**Crystals of four elements, computed effective electron mass and volume per atom**

This table covers 19 crystals of four elements. The columns give effective electron mass and volume per atom, calculated with PBEsol+D3(BJ) in SIESTA. The mean atomic mass is not a calculated result. It follows from the formula.

| crystal | mean atomic mass (u) | electron mass (mₑ) | volume per atom (Å³) |
|---|---|---|---|
| GaInAsP (Pmm2) | 73 | 0.04 | 23.788 |
| Cd4TeSeS2 (Cm) | 90 | 0.09 | 27.287 |
| Mg2Hg2Se3S (Fmm2) | 90 | 0.10 | 26.335 |
| Zn2CdHgS4 (P3m1) | 72 | 0.12 | 21.851 |
| Mg2ZnCdSe4 (P3m1) | 68 | 0.13 | 25.401 |
| Mg2ZnCdO4 (P3m1) | 36 | 0.22 | 12.759 |
| Na4Mg2SeS3 (Fmm2) | 32 | 0.28 | 24.376 |
| Cd3Br2Cl2F2 (Fmmm) | 67 | 0.29 | 27.464 |
| Cd3BrCl3F2 (Fmm2) | 62 | 0.31 | 26.552 |
| Si2GeSnO8 (Pm) | 31 | 0.32 | 9.314 |
| MgCdH4O4 (C2/m) | 20 | 0.35 | 8.388 |
| Cs2InBiF6 (Fm-3m) | 70 | 0.38 | 21.752 |
| SrBiSbO6 (P312) | 57 | 0.40 | 15.305 |
| BaSrPb2O6 (Imm2) | 74 | 0.42 | 15.276 |
| MgCdS2O8 (Amm2) | 27 | 0.44 | 11.409 |
| MgAl2SiO6 (P-3m1) | 20 | 0.46 | 9.724 |
| LiBiBr2Cl2 (Cmmm) | 74 | 0.56 | 27.480 |
| Cs2CuBiF6 (Fm-3m) | 65 | 0.93 | 17.592 |
| Cs2NaBiF6 (Fm-3m) | 61 | 1.52 | 18.399 |

Where the volume per atom is larger, the mean atomic mass is mostly higher too. Cd3BrCl3F2 does not follow this. Its volume per atom is larger than that of BaSrPb2O6, 26.552 Å³ against 15.276 Å³. Yet its mean atomic mass is lower: 62 u against 74 u. Limitation: the calculations do not establish that each crystal can be made. Some are purely hypothetical.